Computed values for crystals that contain cadmium: Poisson's ratio and minimum direct gap

Calculations with r2SCAN, performed in the unnamed code, provide the Poisson's ratio and minimum direct gap of 10 crystals that contain cadmium, which are shown in the table.

```
crystal     structure  Poisson's ratio  minimum direct gap (eV)
ZnCdSb4          F222            0.278                      0.3
Na2SrCdSb2     Pmc2_1            0.282                      0.6
CdSiAs2         I-42d            0.283                      1.1
BaCd2Sb2        P-3m1            0.292                      0.3
Cd2SO          P4/mmm            0.314                      1.6
ZnCdTe2            Cm            0.316                      1.4
ZnCdHgTe3        P3m1            0.331                      0.5
ZnCd3Se4        P-43m            0.352                      1.2
V2Cd2O7          C2/m            0.358                      3.1
CdS            P6_3mc            0.371                      1.6
```

If the table is divided into the 3 crystals that contain antimony and the others, the mean minimum direct gap of the two groups is 0.4 eV and 1.5 eV respectively. The minimum direct gap and the Poisson's ratio tend to rise together: most crystals with a larger minimum direct gap also have a higher Poisson's ratio. A case that does not fit is that of Cd2SO and ZnCd3Se4. The minimum direct gap is 1.6 eV for Cd2SO and 1.2 eV for ZnCd3Se4, and the Poisson's ratio is 0.314 and 0.352, so the crystal with the larger minimum direct gap here has the lower Poisson's ratio.